Calculations with PET-OMAD-S+D3(BJ), performed in UPET, yield the distance to the site's neighbours and change in volume per atom of the 8 point defects in crystals that contain tellurium listed below.

```
crystal      crystal structure                                                            defect  mean distance to neighbours (Å)  change in volume (%)
MgZn5Te3S3                P3m1                                        Se-doped, cell of 36 atoms                           2.4815                 0.707
GaCuTe2                  I-42d                                        Al-doped, cell of 40 atoms                           2.6072                 0.036
Cd2Hg4Te3S3               P3m1                                                          8.33% Ga                           2.3409                −0.902
Ga2In2TeSe3                 Cm  P-doped, +1% biaxial strain in the (100) plane, cell of 32 atoms                           2.4378                −0.918
ZnCdTe2                  P-4m2                                                            25% Ag                           2.6933                −1.619
SbTe                     P-3m1                                                          16.7% As                           2.8994                −3.126
Sb2TeSeS                  P2/m                                                            25% Hg                           2.8655                −3.498
BiSbTeSe2                 P2/m                                                             25% P                           2.6993                −4.393
```

- Crystals with a larger distance to the site's neighbours tend to have a smaller change in volume per atom.
- The tendency does not hold for Se-doped MgZn5Te3S3 and Cd2Hg4Te3S3 with 8.33% Ga. With a distance to the site's neighbours of 2.4815 Å, Se-doped MgZn5Te3S3 exceeds Cd2Hg4Te3S3 with 8.33% Ga (2.3409 Å), but the change in volume per atom of Se-doped MgZn5Te3S3, 0.707 %, is larger than that of Cd2Hg4Te3S3 with 8.33% Ga, −0.902 %.
- The largest distance to the site's neighbours in the table belongs to SbTe with 16.7% As, with 2.8994 Å, and the smallest to Cd2Hg4Te3S3 with 8.33% Ga, with 2.3409 Å.